For 16 crystals that contain antimony, formation energy and density were calculated with PET-OMat-S+D3(BJ), using UPET 0.3.1.

```json
[
  {"crystal": "Al5BiSb4", "structure": "R3m", "formation energy (eV/atom)": -0.004, "density (g/cm³)": 4.64},
  {"crystal": "AlGa2Sb3", "structure": "Cm", "formation energy (eV/atom)": -0.076, "density (g/cm³)": 5.09},
  {"crystal": "In2SbP", "structure": "Pmn2_1", "formation energy (eV/atom)": -0.083, "density (g/cm³)": 5.30},
  {"crystal": "GaIn2SbAs2", "structure": "Cm", "formation energy (eV/atom)": -0.131, "density (g/cm³)": 5.53},
  {"crystal": "BiSb5Te9", "structure": "Cm", "formation energy (eV/atom)": -0.143, "density (g/cm³)": 6.73},
  {"crystal": "BiSbTe2", "structure": "P3m1", "formation energy (eV/atom)": -0.159, "density (g/cm³)": 7.46},
  {"crystal": "BiSbTe3", "structure": "P2_1/m", "formation energy (eV/atom)": -0.176, "density (g/cm³)": 7.21},
  {"crystal": "In4Sb4Te10SeS", "structure": "P1", "formation energy (eV/atom)": -0.214, "density (g/cm³)": 6.53},
  {"crystal": "Ga4SbAs3", "structure": "P-43m", "formation energy (eV/atom)": -0.217, "density (g/cm³)": 5.32},
  {"crystal": "Ga4SbAs3", "structure": "Cmc2_1", "formation energy (eV/atom)": -0.217, "density (g/cm³)": 5.33},
  {"crystal": "InSbTe2S", "structure": "R3m", "formation energy (eV/atom)": -0.228, "density (g/cm³)": 6.13},
  {"crystal": "Al2In3SbP4", "structure": "Cm", "formation energy (eV/atom)": -0.250, "density (g/cm³)": 4.33},
  {"crystal": "InSbTe2Se", "structure": "R3m", "formation energy (eV/atom)": -0.260, "density (g/cm³)": 6.51},
  {"crystal": "Bi3SbTe3Se3", "structure": "R3m", "formation energy (eV/atom)": -0.282, "density (g/cm³)": 7.44},
  {"crystal": "LiSbSe2", "structure": "I4_1/amd", "formation energy (eV/atom)": -0.667, "density (g/cm³)": 5.42},
  {"crystal": "SbI3", "structure": "R-3", "formation energy (eV/atom)": -0.676, "density (g/cm³)": 5.17}
]
```

Of all crystals here, BiSbTe2 has the highest density and Al2In3SbP4 the lowest. In this table the density and the formation energy show no clear relation.

Averaged over the 7 crystals that contain tellurium, the density is 6.86 g/cm³. The remaining crystals average 5.13 g/cm³. Ga4SbAs3 (P-43m) and LiSbSe2 match in density (5.32 g/cm³ against 5.42 g/cm³) but not in formation energy (-0.217 eV/atom against -0.667 eV/atom).